### Densities of states near the Fermi level of crystals that contain niobium

Given below are densities of states near the Fermi level of 18 crystals that contain niobium, as calculated with WC using FLEUR. Structures were relaxed beforehand with PBEsol, not with the method used here. Mean atomic masses are taken from the formulas, not from the calculations.

```
crystal              mean atomic mass (u)  DOS within 0.2 eV of the Fermi level (states/eV per atom)
TaNbGa6 (C2/m)                      86.52                                                      0.172
HfNb3N4 (P-6m2)                     64.15                                                      0.190
TaNb3Sb2As2 (Cm)                   106.63                                                      0.233
NbZn2 (cubic Laves)                 74.56                                                      0.355
Nb2MoN3 (P-6m2)                     53.96                                                      0.376
NbNi3 (I4/mmm)                      67.25                                                      0.415
NbV3C4 (Pm-3m)                      36.72                                                      0.541
NbVO4 (Cmmm)                        34.64                                                      0.543
TiNbVN3 (P3m1)                      38.96                                                      0.558
Ti3NbSi4 (Pmmm)                     43.61                                                      0.580
NbW (Cmmm)                         138.37                                                      0.603
Nb3Ir (Pm-3n)                      117.73                                                      0.693
TaNbAl4Ni2 (Cm)                     62.40                                                      0.753
TaNbCo6 (P4/mmm)                    78.43                                                      0.943
Nb4N (Pm-3m)                        77.13                                                      0.961
NbCoRu2 (P4/mmm)                    88.49                                                      1.078
TiNbCo6 (P-6m2)                     61.80                                                      1.086
TaNb (CsCl type)                   136.93                                                      1.448
```

At 1.448 states/eV per atom, the density of states near the Fermi level of TaNb is the highest in the table. The lowest is that of TaNbGa6, at 0.172 states/eV per atom. Knowing the mean atomic mass of a crystal here says little about its density of states near the Fermi level.